## Table of volume per atom and density for crystals of space group R-3

This entry holds the volume per atom and density of 16 crystals of space group R-3, as calculated with MACE-MPA-0 in MACE 0.3.16. The mean atomic mass is not a calculated result. It follows directly from the formula.

| crystal | volume per atom (Å³) | density (g/cm³) | mean atomic mass (u) |
|---|---|---|---|
| AlGa3O6 | 9.7 | 5.715 | 33.21 |
| VMnB2O6 | 9.8 | 3.790 | 22.35 |
| MgTiO3 | 10.6 | 3.752 | 24.03 |
| MgCdC2O6 | 10.7 | 3.970 | 25.67 |
| Na2MgC2O6 | 11.0 | 2.610 | 17.30 |
| ZrTiZn2O6 | 11.4 | 5.312 | 36.58 |
| CaMnC2O6 | 11.8 | 3.034 | 21.50 |
| La2AlFeO6 | 11.9 | 6.398 | 45.66 |
| CaTiO3 | 12.4 | 3.630 | 27.19 |
| Hf2ZnHgO6 | 12.7 | 9.423 | 71.89 |
| La2ScFeO6 | 13.0 | 6.079 | 47.46 |
| SrTiO3 | 13.6 | 4.496 | 36.70 |
| La2MgBiO6 | 14.5 | 6.949 | 60.71 |
| BaTiO3 | 14.7 | 5.263 | 46.64 |
| Na6CuAgO4 | 15.8 | 3.268 | 31.11 |
| KTaO3 | 15.8 | 5.617 | 53.61 |

Of all entries, Hf2ZnHgO6 shows the highest density (9.423 g/cm³) and Na2MgC2O6 the lowest (2.610 g/cm³). On the whole, the density rises with the mean atomic mass: where the mean atomic mass is higher, the density is mostly higher too. The tendency does not hold for BaTiO3 and AlGa3O6. Although BaTiO3 has the higher mean atomic mass, 46.64 u compared with 33.21 u, its density of 5.263 g/cm³ is lower than the 5.715 g/cm³ of AlGa3O6. The lower density of BaTiO3 compared with AlGa3O6 is explained by volume alone. Each atom of BaTiO3 occupies 14.7 Å³ on average, against 9.7 Å³ in AlGa3O6, and this outweighs its heavier atoms, because density is mean atomic mass over volume per atom. Na6CuAgO4 and VMnB2O6 form another exception: Na6CuAgO4 has the higher mean atomic mass (31.11 u against 22.35 u), yet its density, 3.268 g/cm³, is lower than the 3.790 g/cm³ of VMnB2O6. One might expect Na6CuAgO4 to be denser than VMnB2O6, given its heavier atoms. It is less dense because its atoms take up more room: 15.8 Å³ per atom versus 9.8 Å³. With density being mean atomic mass over volume per atom, that is the full explanation. Averaged over the 3 crystals that contain carbon, the density is 3.205 g/cm³. For the rest it is 5.361 g/cm³.